Properties of oxygen interstitials: gap between filled and empty levels and maximum shift of a host atom

The table below gives the gap between filled and empty levels and maximum shift of a host atom of 11 oxygen interstitials, all calculated with LDA in VASP.

```
crystal     crystal structure                            defect  gap between filled and empty levels (eV)  max. shift of a host atom (Å)
Sc2AlN3                  Cmcm  O interstitial, cell of 25 atoms                                       0.3                           2.50
Ga2AsP                  P-4m2  O interstitial, cell of 33 atoms                                       1.1                           0.49
Al2In2As3P                R3m  O interstitial, cell of 33 atoms                                       0.7                           0.43
ZrSi5N8                   I-4  O interstitial, cell of 29 atoms                                       3.1                           0.49
MgO                 rock salt  O interstitial, cell of 55 atoms                                       4.4                           0.69
SiO2                 P4_2/mnm  O interstitial, cell of 25 atoms                                       5.4                           0.78
HfTiPb2O6                Pmm2  O interstitial, cell of 31 atoms                                       1.4                           0.72
TaAlSi2O8               I-4m2  O interstitial, cell of 25 atoms                                       3.2                           0.50
Si3GeO8                  C2/m  O interstitial, cell of 37 atoms                                       4.1                           0.84
Si3N4                    P31c  O interstitial, cell of 29 atoms                                       3.8                           0.08
AlSb              zinc blende  O interstitial, cell of 33 atoms                                       0.0                           0.70
```

At one end of the range stands the O interstitial in Sc2AlN3, with a maximum shift of a host atom of 2.50 Å. At the other stands the O interstitial in Si3N4, with 0.08 Å. The values give no sign of a systematic link between the gap between filled and empty levels and the maximum shift of a host atom.